The following table reports calculated bulk modulus, Poisson's ratio and density for 11 crystals that contain sulfur, obtained with PET-MAD-S 1.6 in UPET. The mean atomic mass listed in the table is not a calculated quantity but follows directly from the chemical formula.

| crystal | bulk modulus (GPa) | Poisson's ratio | density (g/cm³) | mean atomic mass (u) |
|---|---|---|---|---|
| NbS (NiAs type) | 165.10 | 0.269 | 6.62 | 62 |
| NbMoS4 (Pmn2_1) | 86.17 | 0.189 | 4.68 | 53 |
| Ta2NbWS8 (P2/m) | 77.29 | 0.165 | 6.51 | 75 |
| Zn8TeSe2S5 (Pm) | 66.77 | 0.297 | 4.70 | 61 |
| Zn3Cd2SeS4 (Cm) | 65.61 | 0.332 | 4.67 | 63 |
| Zn8Te3Se3S2 (Pm) | 57.59 | 0.293 | 5.21 | 75 |
| ScAgS2 (I-42d) | 56.05 | 0.437 | 3.72 | 54 |
| ZnCu2PbS4 (Ama2) | 52.46 | 0.328 | 5.35 | 66 |
| Pb2SeS (P2/m) | 51.78 | 0.293 | 7.75 | 131 |
| PdMoS4 (Imma) | 46.32 | 0.309 | 4.76 | 55 |
| Cd3Hg2Te4S (Cm) | 40.23 | 0.357 | 6.41 | 128 |

For the majority of entries, a crystal whose bulk modulus is higher than that of another has a lower Poisson's ratio. For Zn3Cd2SeS4 and Pb2SeS the trend is reversed: Zn3Cd2SeS4 has the higher bulk modulus of the two (65.61 GPa against 51.78 GPa), while its Poisson's ratio is higher (0.332 against 0.293). ScAgS2 and PdMoS4 provide another counterexample, since ScAgS2 combines the higher bulk modulus of the two (56.05 GPa vs. 46.32 GPa) with a Poisson's ratio that is higher than that of PdMoS4 (0.437 vs. 0.309). With a bulk modulus of 165.10 GPa, NbS stands at the upper end of the range, while Cd3Hg2Te4S, at 40.23 GPa, marks the lower end.